The table lists distance to the site's neighbours and change in volume per atom for 7 point defects in crystals that contain aluminium. All values were calculated with PBEsol in the unnamed code.

| crystal | crystal structure | defect | mean distance to neighbours (Å) | change in volume (%) |
|---|---|---|---|---|
| AlGaIn2P4 | Cm | Ge-doped, −2% biaxial strain in the (001) plane, cell of 32 atoms | 2.3704 | 0.6 |
| AlPt3 | P4/mbm | 12.5% Zn | 2.6853 | 0.0 |
| NbAlO4 | C2/m | Sn-doped, cell of 36 atoms | 2.0400 | 3.0 |
| GaAlN2 | P3m1 | 8.33% Zn | 2.0146 | 0.5 |
| LaAlO3 | R-3c | 25% Pb | 2.2806 | 14.3 |
| AlFe | CsCl type | Ga-doped, cell of 32 atoms | 2.4398 | 0.1 |
| Al4CdP4Se | R3m | As-doped, cell of 40 atoms | 2.5297 | −0.1 |

The change in volume per atom ranges from −0.1 % for As-doped Al4CdP4Se to 14.3 % for LaAlO3 with 25% Pb. Crystals with a larger distance to the site's neighbours mostly have a smaller change in volume per atom. The tendency does not hold for every pair. For LaAlO3 with 25% Pb, the distance to the site's neighbours is larger than for GaAlN2 with 8.33% Zn (2.2806 Å and 2.0146 Å), but the change in volume per atom is larger (14.3 % and 0.5 %).